### Maximum atomic spin moment and gap between filled and empty levels of point defects in crystals that contain copper

The table lists the maximum atomic spin moment and gap between filled and empty levels of 15 point defects in crystals that contain copper, as calculated with r2SCAN in GPAW 26.7.0.

| crystal | crystal structure | defect | max. spin moment of an atom (μB) | gap between filled and empty levels (eV) |
|---|---|---|---|---|
| VMnCuO4 | Cmcm | Hf-doped, cell of 28 atoms | 4.3 | 0.00 |
| CuCSN | R3m | Mn-doped, cell of 32 atoms | 3.6 | 0.00 |
| InCuO2 | R-3m | Co-doped, cell of 28 atoms | 2.0 | 0.04 |
| Be2GaCuSe4 | I-42m | Co-doped, cell of 32 atoms | 1.8 | 0.57 |
| GaCuSe2 | I-42d | Ru-doped, cell of 32 atoms | 0.8 | 0.00 |
| TaCu3S4 | P-43m | H interstitial, cell of 33 atoms | 0.4 | 0.63 |
| ScAlCu2O4 | P-3m1 | Sc vacancy, cell of 31 atoms | 0.3 | 0.00 |
| Cu3AgI4 | P-43m | Cd-doped, cell of 32 atoms | 0.2 | 0.02 |
| InCuGeSe4 | I-4 | In vacancy, cell of 34 atoms | 0.2 | 0.00 |
| Rb2TiCu2S4 | P4_2/mcm | 6.25% P | 0.2 | 0.38 |
| SrCu2O2 | I4_1/amd | 25% N | 0.2 | 0.00 |
| Ga2CuAsSe2 | I-4m2 | Bi-doped, cell of 30 atoms | 0.2 | 0.00 |
| AlCuO2 | P6_3/mmc | Cd-doped, cell of 32 atoms | 0.1 | 0.00 |
| ZnCu2O4 | I4_1/a | Zn-on-Cu antisite, cell of 28 atoms | 0.1 | 0.34 |
| VCu3Se4 | P-43m | V vacancy, cell of 31 atoms | 0.1 | 0.00 |

Between maximum atomic spin moment and gap between filled and empty levels, no clear connection can be made out for these crystals.